## A table of crystals of three elements with their volume per atom and maximum atomic spin moment

For 17 crystals of three elements, the volume per atom and maximum atomic spin moment were calculated with PBE, using GPAW, and are collected in the table that follows.

| crystal | structure | volume per atom (Å³) | max. spin moment of an atom (μB) |
|---|---|---|---|
| MnAlO3 | P-1 | 9.8 | 3.487 |
| CrAgSe2 | R3m | 21.4 | 2.799 |
| V2Mn2O7 | C2/m | 12.7 | 4.128 |
| Mn2ZnO4 | Imma | 10.9 | 4.072 |
| Al6WMo | C2/m | 15.3 | 0.422 |
| NbMnAs2 | P-3m1 | 16.9 | 2.763 |
| Mn2CuIr | Pmmm | 13.1 | 2.996 |
| K2MnTe2 | Ibam | 37.2 | 4.104 |
| TiTaCo6 | P4/mmm | 12.0 | 1.099 |
| Mn3Au3Sn2 | Amm2 | 18.4 | 3.602 |
| CrAuO2 | R-3m | 12.4 | 2.702 |
| Ga2Co3Sn2 | Cm | 16.4 | 0.996 |
| TaFe6Si6 | P6/mmm | 12.2 | 1.242 |
| Mn2PI | Cm | 21.6 | 3.654 |
| ZnFe2B2 | Cmmm | 9.3 | 1.111 |
| Fe3Ni2Pt | C2/m | 12.3 | 2.742 |
| CoNi3W8 | Pm-3m | 16.1 | 1.103 |

The largest maximum atomic spin moment in the table belongs to V2Mn2O7 (4.128 μB), the smallest to Al6WMo (0.422 μB). No clear tendency links the maximum atomic spin moment with the volume per atom in this set of crystals. Grouping the table, we obtain a mean maximum atomic spin moment of 3.601 μB for the 8 crystals that contain manganese and of 1.580 μB for all others. The crystals Mn2ZnO4 and K2MnTe2 have nearly the same maximum atomic spin moment (4.072 μB and 4.104 μB) but clearly different volumes per atom (10.9 Å³ and 37.2 Å³).

The volumes from PBE are usually a little larger than the measured values, and the densities correspondingly a little too low.